## Crystals that contain fluorine: computed band gap and c/a ratio

Calculations with PBEsol, carried out in the unnamed plane-wave code, give the band gap and c/a ratio of the 9 crystals that contain fluorine listed below.

```
crystal,structure,band gap (eV),c/a
CaSnF6,R-3,5.7,2.49
CaMnF6,R-3,3.2,2.63
MnF2,CdI2 type,1.5,1.27
BeF2,rutile,8.9,0.60
AlTlF4,P4/mmm,4.2,1.73
Tl2GeF6,P-3m1,4.7,0.84
YOF,P4/nmm,5.0,1.42
CuF2,rutile,0.0,0.66
WOF4,I4,4.7,0.55
```

Among these crystals, the largest band gap belongs to BeF2 (8.9 eV) and the smallest band gap to CuF2 (0.0 eV). Within this set, the band gap and the c/a ratio do not follow each other in any clear way.